Results for point defects in crystals that contain sulfur: maximum atomic spin moment and maximum gap near the Fermi level

Calculations with r2SCAN+rVV10 in VASP 6.6.1 give the maximum atomic spin moment and maximum gap near the Fermi level listed below for 12 point defects in crystals that contain sulfur. Before these calculations, the structures were relaxed with r2SCAN+D3(BJ).

```
crystal  crystal structure                              defect  max. spin moment of an atom (μB)  max. gap near the Fermi level (eV)
W2Se3S                P3m1          Bi-doped, cell of 24 atoms                             0.222                                 0.3
Sn4SeS7               P3m1          As-doped, cell of 36 atoms                             0.289                                 0.4
Sb2S3                 Pnma          Bi-doped, cell of 40 atoms                             0.359                                 0.4
Bi2S3                 R-3m                            4.76% Sb                             0.156                                 0.4
SnSeS               P2_1/m           P-doped, cell of 24 atoms                             0.283                                 0.5
BiSI                  Pnma  Bi-on-S antisite, cell of 24 atoms                             0.250                                 0.9
GeS2              P4_2/nmc          Bi-doped, cell of 24 atoms                             0.177                                 0.9
Ga3InS4               P3m1           P-doped, cell of 32 atoms                             0.181                                 1.1
SnS2                  R-3m          Rh-doped, cell of 36 atoms                             0.185                                 1.1
GaS                   R-3m          Ge-doped, cell of 28 atoms                             0.168                                 1.1
SbSI                  Pnma          Si-doped, cell of 24 atoms                             0.265                                 1.2
BiSBr                 Pnma          Se-doped, cell of 24 atoms                             0.485                                 1.2
```

There is no clear tendency linking the maximum atomic spin moment to the maximum gap near the Fermi level here. The maximum atomic spin moment is largest for Se-doped BiSBr, at 0.485 μB, and smallest for Bi2S3 with 4.76% Sb, at 0.156 μB.